Each of the 12 films that contain sulfur in this table has its electron affinity, ionisation energy and minimum direct gap given, calculated with LDA in Quantum ESPRESSO. Before these calculations, the structures had been relaxed with r2SCAN.

<table>
<tr><th>crystal</th><th>crystal structure</th><th>film</th><th>electron affinity (eV)</th><th>ionisation energy (eV)</th><th>minimum direct gap (eV)</th></tr>
<tr><td>K2S(111)</td><td>antifluorite</td><td>17.0 Å</td><td>1.45</td><td>3.47</td><td>2.126</td></tr>
<tr><td>CsCSN(100)</td><td>Pnma</td><td>15.9 Å</td><td>1.69</td><td>5.73</td><td>4.082</td></tr>
<tr><td>CaSO4(001)</td><td>Cmcm</td><td>7.0 Å</td><td>1.96</td><td>7.41</td><td>6.063</td></tr>
<tr><td>LaSO(110)</td><td>Cmce</td><td>10.7 Å</td><td>2.16</td><td>3.90</td><td>1.871</td></tr>
<tr><td>Ba2S3(110)</td><td>I4_1md</td><td>8.3 Å</td><td>2.60</td><td>4.62</td><td>2.021</td></tr>
<tr><td>TlBS3(010)</td><td>P2_1/c</td><td>5.9 Å</td><td>2.93</td><td>4.91</td><td>2.289</td></tr>
<tr><td>Mg3Se2S(11-20)</td><td>P3m1</td><td>4.1 Å</td><td>3.59</td><td>6.29</td><td>2.725</td></tr>
<tr><td>Zn2BeS3(11-20)</td><td>P3m1</td><td>5.5 Å</td><td>4.07</td><td>6.42</td><td>2.544</td></tr>
<tr><td>ZnS(10-10)</td><td>wurtzite</td><td>13.1 Å</td><td>4.11</td><td>6.18</td><td>2.065</td></tr>
<tr><td>HgPbS2(11-20)</td><td>R3m</td><td>8.2 Å</td><td>4.18</td><td>5.44</td><td>1.486</td></tr>
<tr><td>Cd2TeS(11-20)</td><td>R3m</td><td>8.7 Å</td><td>4.48</td><td>5.74</td><td>1.263</td></tr>
<tr><td>CdHgS2(11-20)</td><td>R3m</td><td>8.3 Å</td><td>4.99</td><td>6.00</td><td>1.012</td></tr>
</table>

Crystals with a larger electron affinity mostly have a smaller minimum direct gap. LaSO(110) and Zn2BeS3(11-20) are one counterexample. The electron affinity of Zn2BeS3(11-20) (4.07 eV) is larger than that of LaSO(110) (2.16 eV), but the minimum direct gap of Zn2BeS3(11-20) (2.544 eV) is larger than that of LaSO(110) (1.871 eV). The minimum direct gap ranges from 1.012 eV for CdHgS2(11-20) up to 6.063 eV for CaSO4(001).